### Overview of work function, surface energy and mean nearest-neighbour distance in films with (111) faces

The table below lists the work function, surface energy and mean nearest-neighbour distance of 13 films with (111) faces, all calculated with PBEsol in VASP.

```
crystal	crystal structure	film	work function (eV)	surface energy (J/m²)	mean nearest-neighbour distance (Å)
Cd3Ni(111)	Cu3Au type	7.1 Å	4.5	0.736	2.7804
Au(111)	bcc	9.4 Å	5.1	1.244	2.7135
CdPt3(111)	Cu3Au type	6.9 Å	5.2	1.508	2.7655
MnNi3(111)	Cu3Au type	8.1 Å	4.9	2.390	2.4462
Co(111)	fcc	14.0 Å	5.2	2.492	2.4166
Ta(111)	bcc	7.6 Å	3.8	3.024	2.6806
Co3Pt(111)	Cu3Au type	6.2 Å	5.3	2.232	2.4783
Pd(111)	fcc	8.9 Å	5.4	1.708	2.7333
LiAl3(111)	Cu3Au type	4.6 Å	3.9	0.849	2.8131
Fe3Ni(111)	Cu3Au type	8.1 Å	5.1	2.576	2.4547
TiNi3(111)	Cu3Au type	6.2 Å	4.9	2.466	2.4742
HfAl3(111)	Cu3Au type	11.7 Å	4.5	1.167	2.8165
ZnAu3(111)	Cu3Au type	11.6 Å	5.1	0.945	2.8201
```

- There is a general tendency here: where the mean nearest-neighbour distance is larger, the surface energy is usually lower.
- This does not hold for Ta(111) and MnNi3(111). The mean nearest-neighbour distance of Ta(111) is larger (2.6806 Å against 2.4462 Å), but its surface energy of 3.024 J/m² is higher than the 2.390 J/m² of MnNi3(111).
- In this set, Cd3Ni(111) has the lowest surface energy, at 0.736 J/m², and Ta(111) the highest surface energy, at 3.024 J/m².